Maximum shift of a host atom, defect formation energy and outward shift of the neighbours of point defects in crystals that contain aluminium: calculated values

The table lists the maximum shift of a host atom, defect formation energy and outward shift of the neighbours of 8 point defects in crystals that contain aluminium, as calculated with SevenNet-0 in SevenNet.

| crystal | crystal structure | defect | max. shift of a host atom (Å) | defect formation energy (eV) | mean outward shift of neighbours (Å) |
|---|---|---|---|---|---|
| Al3InAs3P | Pm | In-on-Al antisite (next to 4 As), cell of 32 atoms | 0.14 | 0.7 | 0.1 |
| Al2WMo5 | P-4m2 | Mo-on-Al antisite, cell of 32 atoms | 0.01 | 0.8 | 0.0 |
| AlPd | CsCl type | Pd-on-Al antisite, cell of 32 atoms | 0.13 | 2.2 | 0.1 |
| GaAlP2 | P3m1 | Al vacancy, cell of 35 atoms | 0.27 | 3.4 | -0.3 |
| AlGaIn2O6 | P-6m2 | O vacancy (next to 1 Ga and 3 In), cell of 29 atoms | 0.27 | 4.4 | 0.0 |
| LaYAl2O6 | R32 | Al-on-La antisite, cell of 40 atoms | 0.51 | 4.6 | -0.5 |
| AlGaO3 | R32 | O vacancy (site 2 of 2), cell of 39 atoms | 0.25 | 6.4 | 0.0 |
| Al5GaN6 | P3m1 | Al vacancy (site 1 of 5), cell of 47 atoms | 0.33 | 8.6 | 0.3 |

The highest defect formation energy in the table is found for the Al vacancy in Al5GaN6 (8.6 eV), the lowest for the In-on-Al antisite in Al3InAs3P (0.7 eV). Where the maximum shift of a host atom is larger, the defect formation energy is mostly higher too. An exception is found in the Al vacancy in GaAlP2 and the O vacancy in AlGaO3: the maximum shift of a host atom of the Al vacancy in GaAlP2 is larger (0.27 Å against 0.25 Å), yet its defect formation energy is lower (3.4 eV against 6.4 eV). The 4 crystals that contain gallium have a mean defect formation energy of 5.7 eV. For the others, the mean is 2.1 eV. Only neutral defects are treated, and the energies are stated for exchange of atoms with the pure elements.